The table below lists the band gaps I have calculated so far for 6 crystals that contain germanium, using PBE+D3(BJ) in CP2K. I did not relax the structures in this step. They come from an earlier relaxation with PBE. The column of mean atomic mass is derived from the formula of each crystal rather than calculated.

```
crystal                    mean atomic mass (u)  band gap (eV)
Cu2GeSe3 (Imm2)                              73           0.00
BaGeO3 (cubic perovskite)                    52           0.00
LiGe2BiO6 (P4/mmm)                           46           0.31
GeO2 (rutile)                                35           1.07
Al2CdGeO6 (R3)                               33           2.51
Si4GeC5 (Cm)                                 25           1.60
```

I see a general tendency for a larger band gap to go with a lower mean atomic mass. I note an exception in Al2CdGeO6 compared with Si4GeC5: its band gap is larger (2.51 eV versus 1.60 eV), while its mean atomic mass is higher (33 u versus 25 u).